## Computed mean nearest-neighbour distance and surface energy for films with (10-11) faces

You'll find 10 films with (10-11) faces listed below together with their mean nearest-neighbour distance and surface energy, each calculated with MACE-MPA-0 using MACE.

| crystal | crystal structure | film | mean nearest-neighbour distance (Å) | surface energy (J/m²) |
|---|---|---|---|---|
| Al4Ni(10-11) | R-3m | 4.9 Å | 2.491 | 1.1 |
| NiCu4(10-11) | R-3m | 4.3 Å | 2.458 | 1.6 |
| Pt4Os(10-11) | R-3m | 4.8 Å | 2.617 | 1.9 |
| Sc2O3(10-11) | R-3c | 6.6 Å | 2.027 | 1.0 |
| Cu4Pt(10-11) | R-3m | 9.1 Å | 2.519 | 1.5 |
| Mo2N(10-11) | R-3m | 7.4 Å | 2.100 | 1.8 |
| NiPd(10-11) | R-3m | 4.6 Å | 2.485 | 1.5 |
| Al2O3(10-11) | R-3c | 5.9 Å | 1.818 | 1.1 |
| Pt3Ru2(10-11) | R-3m | 4.7 Å | 2.610 | 2.2 |
| AgSnBi(10-11) | R-3m | 11.5 Å | 2.916 | 0.3 |

Of all the crystals here, AgSnBi(10-11) has the largest mean nearest-neighbour distance (2.916 Å) and Al2O3(10-11) the smallest (1.818 Å). The surface energy and the mean nearest-neighbour distance seem to vary quite independently of each other in these crystals.